# Computed electron affinity, minimum direct gap and ionisation energy, films that contain iodine

The table below lists the electron affinity, minimum direct gap and ionisation energy of 7 films that contain iodine, which we calculate with PBE in VASP.

| crystal | crystal structure | film | electron affinity (eV) | minimum direct gap (eV) | ionisation energy (eV) |
|---|---|---|---|---|---|
| Ba6SiGeI4(010) | Fdd2 | 3.6 Å | 2.08 | 0.51 | 2.6 |
| Cs2PdI2F4(100) | C2/m | 8.8 Å | 4.93 | 1.25 | 6.2 |
| BiSI(010) | Pnma | 6.2 Å | 4.00 | 1.62 | 5.6 |
| CdHgAsI(11-20) | R3m | 4.6 Å | 3.56 | 2.15 | 5.5 |
| LiBiI4(110) | Imma | 6.3 Å | 4.05 | 2.26 | 6.3 |
| Sr2H3I(11-20) | P-3m1 | 10.6 Å | 1.28 | 2.36 | 3.6 |
| LiPbIO(010) | C2/m | 8.1 Å | 2.65 | 2.75 | 5.4 |

The table places Cs2PdI2F4(100) at one end of the electron affinity range, with 4.93 eV, and Sr2H3I(11-20) at the other, with 1.28 eV. Most crystals that have a higher ionisation energy also show a larger electron affinity. The tendency does not hold for LiBiI4(110) and Cs2PdI2F4(100). With 6.3 eV against 6.2 eV, LiBiI4(110) has the higher ionisation energy, yet its electron affinity (4.05 eV) is smaller than that of Cs2PdI2F4(100) (4.93 eV).